### Calculated values of distance to the site's neighbours and change in volume per atom for point defects in crystals that contain germanium

The table reports distance to the site's neighbours and change in volume per atom for 9 point defects in crystals that contain germanium. These values were not measured but calculated, with GFN1-xTB in tblite.

| crystal | crystal structure | defect | mean distance to neighbours (Å) | change in volume (%) |
|---|---|---|---|---|
| SiGe | Amm2 | 6.25% Sb, +1.5% biaxial strain in the (10-10) plane | 2.6490 | 0.9 |
| SiGe6 | C2/m | 25% Ga | 2.5542 | 0.9 |
| Si2Ge3Sn | Imm2 | Sb-doped, cell of 30 atoms | 2.6740 | 0.0 |
| Ge3Sn | R3m | 4.76% P | 2.5138 | −0.2 |
| Si6Ge5Sn | Cm | As-doped, cell of 24 atoms | 2.5523 | −0.3 |
| Si3Ge5 | Cm | P-doped, cell of 32 atoms | 2.4823 | −0.8 |
| Ge | diamond | 3.12% N | 2.3132 | −2.7 |
| Ge15Sn | Cm | B-doped, cell of 32 atoms | 2.2271 | −3.2 |
| Si3Ge2 | C2/m | 8.33% B | 2.1478 | −4.7 |

In most cases, the distance to the site's neighbours is larger where the change in volume per atom is larger. An exception to this tendency is provided by SiGe6 with 25% Ga and Sb-doped Si2Ge3Sn: SiGe6 with 25% Ga has the larger change in volume per atom of the two (0.9 % against 0.0 %), yet its distance to the site's neighbours (2.5542 Å) is smaller than that of Sb-doped Si2Ge3Sn (2.6740 Å).